## Computed elastic constant C11, Poisson's ratio and elastic constant C33 of selected crystals of four elements

Values of elastic constant C11, Poisson's ratio and elastic constant C33 were computed with PET-OMAD-S in UPET for 7 crystals of four elements. They are listed below.

| crystal | C11 (GPa) | Poisson's ratio | C33 (GPa) |
|---|---|---|---|
| SrGaSiH (P3m1) | 133.00 | 0.203 | 62 |
| TiNbAlC (P-6m2) | 280.76 | 0.210 | 272 |
| Nb3VSiC3 (P3m1) | 363.40 | 0.265 | 342 |
| AlGa2SbP2 (I-4m2) | 121.21 | 0.276 | 99 |
| ZrSiGeC (P3m1) | 179.65 | 0.323 | 164 |
| Ga5InAs5N (P3m1) | 89.93 | 0.358 | 142 |
| AlGaAg2Se4 (I-4) | 73.87 | 0.388 | 67 |

Crystals with a higher elastic constant C11 mostly also have a higher elastic constant C33. SrGaSiH has a higher elastic constant C11 than Ga5InAs5N (133.00 GPa against 89.93 GPa), but its elastic constant C33 is lower (62 GPa against 142 GPa).